# Lattice parameter a and density of states near the Fermi level of crystals of space group R3m that contain sulfur

The table lists the lattice parameter a and density of states near the Fermi level of 8 crystals of space group R3m that contain sulfur. All values were calculated with vdW-DF-C09 in SIESTA.

<table>
<tr><th>crystal</th><th>a (Å)</th><th>DOS within 0.2 eV of the Fermi level (states/eV per atom)</th></tr>
<tr><td>NbSeS</td><td>3.372</td><td>0.919</td></tr>
<tr><td>NbTeS</td><td>3.490</td><td>1.095</td></tr>
<tr><td>Cu5SeS4</td><td>3.643</td><td>0.791</td></tr>
<tr><td>NiSnS3</td><td>3.568</td><td>0.482</td></tr>
<tr><td>MnSnS3</td><td>3.539</td><td>0.444</td></tr>
<tr><td>SnSeS</td><td>3.766</td><td>0.358</td></tr>
<tr><td>In2Ge2Te4S</td><td>4.167</td><td>0.285</td></tr>
<tr><td>FeSnS3</td><td>3.516</td><td>0.848</td></tr>
</table>

Where the density of states near the Fermi level is higher, the lattice parameter a is mostly smaller. Not every crystal fits. Cu5SeS4 has the higher density of states near the Fermi level (0.791 states/eV per atom, against 0.444 states/eV per atom for MnSnS3) but the larger lattice parameter a (3.643 Å, against 3.539 Å). At one end of the density of states near the Fermi level column stands NbTeS with 1.095 states/eV per atom. At the other end stands In2Ge2Te4S with 0.285 states/eV per atom.